Calculations with PBE in VASP yielded the density of states near the Fermi level and Fermi velocity of 9 crystals that contain aluminium, which are listed below. The mean atomic mass is not a calculated quantity but follows directly from the chemical formula.

| crystal | mean atomic mass (u) | DOS within 0.2 eV of the Fermi level (states/eV per atom) | mean Fermi velocity (×10⁵ m/s) |
|---|---|---|---|
| AlAu (R-3m) | 111.98 | 0.36 | 11.12 |
| TiTaAlC (R3m) | 66.95 | 0.33 | 3.62 |
| TiAl2Ag (P3m1) | 52.43 | 0.95 | 2.31 |
| AlCuRu2 (Pmm2) | 73.17 | 0.98 | 2.76 |
| Al2FeRu (P4/mmm) | 52.72 | 0.93 | 3.49 |
| AlSn (R-3m) | 72.85 | 0.49 | 13.67 |
| AlCuRh2 (Pmm2) | 74.09 | 0.59 | 4.31 |
| Al2RhMo (P4/mmm) | 63.21 | 0.61 | 5.40 |
| ZrAlC2 (P4/mmm) | 35.56 | 0.61 | 4.44 |

The data indicate an inverse tendency: where the Fermi velocity is higher, the density of states near the Fermi level is mostly lower. Not all crystals follow this pattern. The Fermi velocity is higher for Al2RhMo (5.40 ×10⁵ m/s) than for TiTaAlC (3.62 ×10⁵ m/s), whereas the density of states near the Fermi level of Al2RhMo (0.61 states/eV per atom) is higher than that of TiTaAlC (0.33 states/eV per atom). Among the crystals considered, AlCuRu2 has the highest density of states near the Fermi level (0.98 states/eV per atom) and TiTaAlC the lowest (0.33 states/eV per atom).